## Crystals of three elements and their minimum direct gap, mean nearest-neighbour distance and density

Below are 11 crystals of three elements. Their minimum direct gap, mean nearest-neighbour distance and density were calculated with PW91. The program was GPAW. The column with the mean atomic mass needs no calculation. The formula determines it.

| crystal | structure | minimum direct gap (eV) | mean nearest-neighbour distance (Å) | density (g/cm³) | mean atomic mass (u) |
|---|---|---|---|---|---|
| ZrNiSn | half-Heusler | 0.904 | 2.6584 | 7.71 | 90 |
| Cd2SeS | P-4m2 | 0.679 | 2.5974 | 5.05 | 84 |
| AlInP2 | P-4m2 | 1.557 | 2.4405 | 3.62 | 51 |
| MgAl2S4 | spinel | 2.569 | 2.4329 | 2.56 | 30 |
| AlGa3P4 | Pmm2 | 1.702 | 2.3891 | 3.53 | 45 |
| SrZrN2 | R-3m | 0.828 | 2.3709 | 5.87 | 52 |
| TaNbN2 | Imm2 | 0.654 | 2.2231 | 11.49 | 75 |
| NaScO2 | R-3m | 4.690 | 2.2177 | 3.48 | 25 |
| RbAlO2 | Fd-3m | 3.366 | 2.1631 | 3.57 | 36 |
| Ga2CdO4 | spinel | 1.627 | 2.0611 | 6.28 | 45 |
| HfSi2O6 | C222 | 5.208 | 1.6709 | 3.50 | 37 |

The minimum direct gap ranges from 0.654 eV for TaNbN2 to 5.208 eV for HfSi2O6. Crystals with a higher mean atomic mass mostly have a smaller minimum direct gap. Compare ZrNiSn with TaNbN2. ZrNiSn has a mean atomic mass of 90 u, TaNbN2 one of 75 u. Still, ZrNiSn has a larger minimum direct gap, with 0.904 eV against 0.654 eV. 4 crystals in the table contain oxygen. Their mean minimum direct gap is 3.723 eV. The mean for the others is 1.270 eV.